## Crystals that contain titanium and their density, minimum direct gap and mean nearest-neighbour distance

The density, minimum direct gap and mean nearest-neighbour distance were calculated for 8 crystals that contain titanium. The method is AM05. The program is VASP 6.6.1.

| crystal | structure | density (g/cm³) | minimum direct gap (eV) | mean nearest-neighbour distance (Å) |
|---|---|---|---|---|
| TiPdGe | half-Heusler | 7.42 | 1.5 | 2.55 |
| Zr3TiO8 | Pm-3m | 5.96 | 1.7 | 2.14 |
| TiO2 | P4_2/mnm | 4.25 | 1.8 | 1.95 |
| Sr2TiSnO6 | P4/mmm | 5.71 | 2.3 | 2.13 |
| SrTiO3 | P4mm | 5.12 | 2.3 | 2.07 |
| Ba2HfTiO6 | Fm-3m | 7.39 | 2.4 | 2.17 |
| Sr2ZrTiO6 | I4/m | 5.32 | 2.7 | 2.10 |
| Sr2ZrTiO6 | Pmm2 | 5.15 | 2.9 | 2.08 |

If the crystals are sorted by the mean nearest-neighbour distance, they are also sorted by the density. This holds for all of them. The mean nearest-neighbour distance ranges from 1.95 Å for TiO2 to 2.55 Å for TiPdGe.